### Calculated elastic constant C44, volume per atom, Poisson's ratio and transverse speed of sound of crystals that contain zirconium

In the table that follows, 15 crystals that contain zirconium are listed together with their elastic constant C44, volume per atom, Poisson's ratio and transverse speed of sound. These values were not measured but calculated, with PET-OMat-S in UPET.

| crystal | structure | C44 (GPa) | volume per atom (Å³) | Poisson's ratio | transverse speed of sound (km/s) |
|---|---|---|---|---|---|
| ZrN | rock salt | 101.2 | 12.13 | 0.271 | 4.2 |
| ZrCuPb2 | P4/nmm | 3.0 | 22.11 | 0.418 | 1.1 |
| ZrFe2Ge2 | I4/mmm | 67.4 | 14.97 | 0.351 | 2.6 |
| ZrNb3Mo2C3 | P3m1 | 56.0 | 14.08 | 0.324 | 3.2 |
| ZrAgGe2 | P4/nmm | 57.3 | 18.38 | 0.285 | 2.5 |
| ZrTi2CN2 | P3m1 | 166.6 | 10.72 | 0.241 | 5.2 |
| ZrHfMoN3 | P3m1 | 177.0 | 11.32 | 0.338 | 3.0 |
| ZrTi2NbN4 | P4/mmm | 108.1 | 10.73 | 0.273 | 4.6 |
| ZrHfCrN3 | P3m1 | 156.7 | 10.80 | 0.241 | 3.8 |
| Mg2ZrHfS6 | R3 | 29.0 | 21.19 | 0.318 | 2.7 |
| ZrZn2 | cubic Laves | 54.4 | 16.96 | 0.267 | 2.8 |
| ZrAl2W3C2 | P3m1 | 119.4 | 14.28 | 0.276 | 3.0 |
| Zr2VN3 | P-3m1 | 161.0 | 11.07 | 0.275 | 4.3 |
| ZrTiAg | P4/nmm | 45.6 | 19.36 | 0.351 | 2.1 |
| Zr4CN3 | I4/mmm | 126.4 | 12.37 | 0.240 | 4.6 |

The transverse speed of sound and the Poisson's ratio largely ran against each other: a higher transverse speed of sound usually came with a lower Poisson's ratio. This did not hold for ZrTi2NbN4 and ZrHfCrN3. The transverse speed of sound of ZrTi2NbN4 was higher (4.6 km/s against 3.8 km/s), while its Poisson's ratio was higher (0.273 against 0.241).

Among the crystals of the table, ZrCuPb2 had the highest Poisson's ratio, at 0.418, and Zr4CN3 the lowest, at 0.240. For the 7 crystals that contain nitrogen, the mean Poisson's ratio was 0.268. For the rest of the table it was 0.324.